Values of mean nearest-neighbour distance, surface energy and work function for 9 films that contain nitrogen are given below. They were computed with CP2K 2026.2 using PBE.

```
crystal         crystal structure    film  mean nearest-neighbour distance (Å)  surface energy (J/m²)  work function (eV)
ScInN2(11-20)                R-3m   8.2 Å                                 2.19                   1.97                4.04
ZrTiN2(110)                P4/mmm  11.1 Å                                 2.17                   1.24                2.49
InAlN2(11-20)                R-3m   6.1 Å                                 1.98                   1.46                4.75
V2N(110)                 I4_1/amd   5.6 Å                                 1.91                   2.70                3.63
TiN(110)                rock salt   6.0 Å                                 2.01                   2.72                3.29
ZrTiNb2N4(010)               C2/m   4.7 Å                                 2.06                   2.51                3.57
VN(110)               zinc blende   4.6 Å                                 1.86                   1.47                4.42
TiWN2(10-10)                P-3m1   9.8 Å                                 2.05                   1.20                3.89
TaWN2(010)                 Pmc2_1   5.8 Å                                 2.11                   2.58                4.45
```

The values of mean nearest-neighbour distance give no clear indication of surface energy here. The largest value of surface energy belongs to TiN(110) (2.72 J/m²), the smallest to TiWN2(10-10) (1.20 J/m²). For ZrTiNb2N4(010) and TiWN2(10-10), mean nearest-neighbour distance is nearly the same, 2.06 Å and 2.05 Å. Surface energy, at 2.51 J/m² and 1.20 J/m², is clearly different.